## Densities of states near the Fermi level across crystals of space group R-3m that contain oxygen

For 10 crystals of space group R-3m that contain oxygen, the table gives the densities of states near the Fermi level as r2SCAN calculations in VASP yield them. A prior relaxation with PBEsol supplies the crystal structures for these calculations. We derive the mean atomic mass from the formula rather than from the calculations.

| crystal | DOS within 0.2 eV of the Fermi level (states/eV per atom) | mean atomic mass (u) |
|---|---|---|
| LiVO2 | 0.51 | 22.47 |
| TiOF | 0.63 | 27.62 |
| Ti2NO | 0.38 | 31.43 |
| LiMoO2 | 0.24 | 33.72 |
| NaMoO2 | 0.25 | 37.73 |
| ZrNbO4 | 0.92 | 41.35 |
| HfVO4 | 0.45 | 48.90 |
| InCu3O2 | 0.08 | 56.24 |
| NbInO2 | 0.48 | 59.93 |
| DyZnPO | 1.27 | 68.71 |

At the top of the range in density of states near the Fermi level stands DyZnPO with 1.27 states/eV per atom. At the bottom stands InCu3O2 with 0.08 states/eV per atom. The mean atomic mass and the density of states near the Fermi level show no clear relation in this table.